### Films that contain carbon: work function and density of states near the Fermi level

The table lists work function and density of states near the Fermi level for 6 films that contain carbon. All values were calculated with vdW-DF-cx in SIESTA 5.4.2. All crystal structures had been relaxed with PBEsol before these calculations.

```json
[
  {"crystal": "HfTiCN(11-20)", "crystal structure": "R3m", "film": "6.3 Å", "work function (eV)": 3.12, "DOS within 0.2 eV of the Fermi level (states/eV per atom)": 0.44},
  {"crystal": "TiNb4AlC2(11-20)", "crystal structure": "P-6m2", "film": "6.1 Å", "work function (eV)": 3.15, "DOS within 0.2 eV of the Fermi level (states/eV per atom)": 0.89},
  {"crystal": "TiNbCN(11-20)", "crystal structure": "P3m1", "film": "5.9 Å", "work function (eV)": 3.40, "DOS within 0.2 eV of the Fermi level (states/eV per atom)": 0.51},
  {"crystal": "ZrTa2C3(10-10)", "crystal structure": "P-3m1", "film": "8.3 Å", "work function (eV)": 4.14, "DOS within 0.2 eV of the Fermi level (states/eV per atom)": 0.33},
  {"crystal": "Si3Sn2C(010)", "crystal structure": "Imm2", "film": "17.7 Å", "work function (eV)": 4.38, "DOS within 0.2 eV of the Fermi level (states/eV per atom)": 0.22},
  {"crystal": "Si2Ge2SnC(010)", "crystal structure": "Imm2", "film": "5.8 Å", "work function (eV)": 4.80, "DOS within 0.2 eV of the Fermi level (states/eV per atom)": 0.35}
]
```

Work function and density of states near the Fermi level run in opposite directions, as a rule. A larger work function mostly comes with a lower density of states near the Fermi level. TiNb4AlC2(11-20) breaks the tendency. With 3.15 eV, its work function is larger than the 3.12 eV of HfTiCN(11-20). Its density of states near the Fermi level of 0.89 states/eV per atom is higher than the 0.44 states/eV per atom of HfTiCN(11-20). Averaged over the 3 crystals that contain titanium, the work function is 3.22 eV. Over all other crystals it is 4.44 eV.